Calculations with PBE+D3 in CP2K gave the minimum optical phonon frequency and Fermi velocity for 8 crystals of two elements, which are tabulated below.

```
crystal	structure	min. optical phonon at Γ (cm⁻¹)	mean Fermi velocity (×10⁵ m/s)
BaLi2	P6/mmm	154.15	4.67
BaSb2	P6/mmm	-62.63	4.95
Li3Au	Fm-3m	204.38	7.69
Li3Ag	Fm-3m	187.14	7.82
Li3Cd	Fm-3m	182.90	8.12
Li3Ga	Fm-3m	210.17	8.38
AgSb	WC type	52.88	11.55
InAg	WC type	70.50	11.83
```

The Fermi velocity ranged from 4.67 ×10⁵ m/s for BaLi2 to 11.83 ×10⁵ m/s for InAg. The minimum optical phonon frequency and the Fermi velocity did not follow each other in any evident way. A mean Fermi velocity of 10.40 ×10⁵ m/s was found for the 3 crystals that contain silver, and one of 6.76 ×10⁵ m/s for the rest. Phonon frequencies were tabulated with imaginary values shown as negative. A negative value was read as evidence that the structure was unstable in this form.